Using AM05 as implemented in Elk, the minimum direct gaps of 10 crystals with the wurtzite structure were calculated. The results are shown below. All structures used here had first been relaxed with PBEsol. The mean atomic mass is taken from the formula of each crystal, not from the calculations.

| crystal | minimum direct gap (eV) | mean atomic mass (u) |
|---|---|---|
| BN | 8.2 | 12.41 |
| AlN | 4.2 | 20.49 |
| AlP | 2.4 | 28.98 |
| ZnO | 0.8 | 40.69 |
| GaN | 2.0 | 41.87 |
| ZnS | 2.3 | 48.72 |
| SiGe | 0.4 | 50.36 |
| ZnSe | 1.4 | 72.18 |
| CdS | 1.2 | 72.23 |
| ZnTe | 1.3 | 96.49 |

As a rule, though with some exceptions, the crystals with the larger minimum direct gaps have the lower mean atomic masses. ZnSe goes against this trend. Its minimum direct gap is larger than that of ZnO, 1.4 eV against 0.8 eV. Yet its mean atomic mass is higher, 72.18 u against 40.69 u. The series BN 8.2 eV, AlN 4.2 eV, GaN 2.0 eV replaces one element by the next heavier one in its group, and the minimum direct gap decreases each time.